### Work function and density of states near the Fermi level of films with (001) faces

For 12 films with (001) faces I have computed the work function and density of states near the Fermi level with r2SCAN, using VASP 6.6.1. The results are collected in the table below. Before these calculations, I relaxed the structures with a different method, PBEsol.

<table>
<tr><th>crystal</th><th>crystal structure</th><th>film</th><th>work function (eV)</th><th>DOS within 0.2 eV of the Fermi level (states/eV per atom)</th></tr>
<tr><td>CsO2(001)</td><td>I4/mmm</td><td>17.9 Å</td><td>4.36</td><td>2.203</td></tr>
<tr><td>Ta(001)</td><td>bcc</td><td>4.9 Å</td><td>3.74</td><td>0.709</td></tr>
<tr><td>LaTe(001)</td><td>rock salt</td><td>12.8 Å</td><td>2.79</td><td>0.687</td></tr>
<tr><td>AlMoB(001)</td><td>Cmcm</td><td>6.2 Å</td><td>4.44</td><td>0.658</td></tr>
<tr><td>TiSi(001)</td><td>Pnma</td><td>14.9 Å</td><td>4.11</td><td>0.635</td></tr>
<tr><td>TiSiGe(001)</td><td>P2/c</td><td>8.6 Å</td><td>3.91</td><td>0.629</td></tr>
<tr><td>Ti2FeS4(001)</td><td>C2/m</td><td>5.1 Å</td><td>5.24</td><td>0.608</td></tr>
<tr><td>CoNiSiGe(001)</td><td>P2_1/m</td><td>5.8 Å</td><td>4.51</td><td>0.538</td></tr>
<tr><td>IrSi(001)</td><td>Pnma</td><td>6.3 Å</td><td>5.03</td><td>0.439</td></tr>
<tr><td>Al4Cu(001)</td><td>Immm</td><td>7.0 Å</td><td>4.13</td><td>0.398</td></tr>
<tr><td>YB12(001)</td><td>Fm-3m</td><td>7.5 Å</td><td>5.30</td><td>0.289</td></tr>
<tr><td>PtSi(001)</td><td>Pnma</td><td>11.8 Å</td><td>4.82</td><td>0.251</td></tr>
</table>

The largest work function in the table belongs to YB12(001) and the smallest to LaTe(001). On the whole, crystals with a larger work function have a lower density of states near the Fermi level, although there are exceptions.

A counterexample: CsO2(001) (work function 4.36 eV, density of states near the Fermi level 2.203 states/eV per atom) and TiSiGe(001) (work function 3.91 eV, density of states near the Fermi level 0.629 states/eV per atom). The work function of CsO2(001) is larger, yet its density of states near the Fermi level is higher. Ti2FeS4(001) and Al4Cu(001) also run against the tendency: the work function is 5.24 eV for Ti2FeS4(001) and 4.13 eV for Al4Cu(001), yet the density of states near the Fermi level is 0.608 states/eV per atom for Ti2FeS4(001) and 0.398 states/eV per atom for Al4Cu(001), so the density of states near the Fermi level of Ti2FeS4(001) is higher.